The mean nearest-neighbour distance, bulk modulus and shear modulus given here for 10 crystals that contain phosphorus were calculated, with PET-OMAD-S as the method and UPET 0.3.1 as the code. No calculation was needed for the mean atomic mass, which is given by the formula.

| crystal | structure | mean nearest-neighbour distance (Å) | bulk modulus (GPa) | mean atomic mass (u) | shear modulus (GPa) |
|---|---|---|---|---|---|
| Ta3As2P | Cmcm | 2.5480 | 178 | 121 | 104 |
| AlGa3B2P6 | Cm | 2.1225 | 99 | 37 | 58 |
| Ga6As5P | P3m1 | 2.4246 | 66 | 69 | 38 |
| SrRh2P2 | I4/mmm | 2.5146 | 82 | 71 | 37 |
| AlIn4P5 | I-4m2 | 2.4951 | 68 | 64 | 32 |
| AlIn2AsP2 | P3m1 | 2.4730 | 65 | 66 | 31 |
| In7As2P5 | C2 | 2.5582 | 62 | 79 | 30 |
| In2AsP | Pm | 2.5738 | 59 | 84 | 28 |
| AlIn3Sb2P2 | Pmm2 | 2.5781 | 54 | 85 | 23 |
| NaSrP | half-Heusler | 3.0260 | 29 | 47 | 13 |

In most cases, the crystal with the larger mean nearest-neighbour distance has the lower shear modulus. Compare Ta3As2P and AlIn2AsP2: Ta3As2P has a larger mean nearest-neighbour distance, 2.5480 Å against 2.4730 Å, and still its shear modulus of 104 GPa is higher than the 31 GPa of AlIn2AsP2. Compare Ta3As2P (mean nearest-neighbour distance 2.5480 Å, shear modulus 104 GPa) with AlIn3Sb2P2 (mean nearest-neighbour distance 2.5781 Å, shear modulus 23 GPa): close in the first, clearly apart in the second. The mean nearest-neighbour distance ranges from 2.1225 Å for AlGa3B2P6 to 3.0260 Å for NaSrP.